Using VASP 6.6.1 and optB88-vdW, I worked out the formation energy and mean nearest-neighbour distance of 9 crystals of space group Cmmm. The results are gathered in the table. I include the mean atomic mass for reference. It depends only on the formula.

| crystal | mean atomic mass (u) | formation energy (eV/atom) | mean nearest-neighbour distance (Å) |
|---|---|---|---|
| In3Ni2Cu | 88 | -0.1300 | 2.64 |
| TaSi | 105 | -0.1344 | 2.60 |
| In3CoNi2 | 87 | -0.0985 | 2.61 |
| AlWSe2S2 | 72 | -0.5745 | 2.41 |
| In3Ni2Au | 110 | -0.1699 | 2.69 |
| In2Ag9Au | 116 | -0.0338 | 2.92 |
| AlWSe4 | 88 | -0.3335 | 2.50 |
| AlWS4 | 57 | -0.7653 | 2.37 |
| NbSi | 60 | -0.2378 | 2.61 |

The mean nearest-neighbour distances range from 2.37 Å for AlWS4 up to 2.92 Å for In2Ag9Au. I see a general tendency for the formation energy to be higher when the mean nearest-neighbour distance is larger. It is a tendency, not a law. The rule does not hold for In3Ni2Au compared with In3CoNi2. Its mean nearest-neighbour distance is larger (2.69 Å versus 2.61 Å), but its formation energy is lower (-0.1699 eV/atom versus -0.0985 eV/atom).